# Calculated mean nearest-neighbour distance and density of crystals of space group P3m1

The table lists the mean nearest-neighbour distance and density of 10 crystals of space group P3m1, which we calculate with rev-vdW-DF2 in VASP. Unlike the other columns, the mean atomic mass results from the formula alone.

| crystal | mean atomic mass (u) | mean nearest-neighbour distance (Å) | density (g/cm³) |
|---|---|---|---|
| Ge2PbC3 | 65 | 1.963 | 7.5 |
| Mo4Te2SeS5 | 73 | 2.482 | 6.1 |
| Ti2W2TeSe7 | 95 | 2.574 | 7.3 |
| ZrSnSe2S2 | 72 | 2.637 | 4.9 |
| Nb2SeS3 | 60 | 2.498 | 5.0 |
| Al2CuSnS5 | 44 | 2.450 | 4.0 |
| VWTeSe3 | 100 | 2.553 | 7.7 |
| B2CS | 16 | 1.707 | 2.8 |
| VGe2Sb | 79 | 2.584 | 5.8 |
| HfWSe2S2 | 97 | 2.528 | 7.7 |

The 3 crystals that contain tungsten have a mean density of 7.6 g/cm³, and the others have one of 5.2 g/cm³. In most cases a higher density comes with a higher mean atomic mass. A case that does not fit is the comparison of Ge2PbC3 (density 7.5 g/cm³, mean atomic mass 65 u) with VGe2Sb (density 5.8 g/cm³, mean atomic mass 79 u), where the higher density is accompanied by a lower mean atomic mass. The crystal VGe2Sb is less dense than Ge2PbC3 even though its atoms are heavier. The reason is that they take up more room, 22.913 Å³ per atom against 14.414 Å³, and density is the mean atomic mass divided by the volume per atom.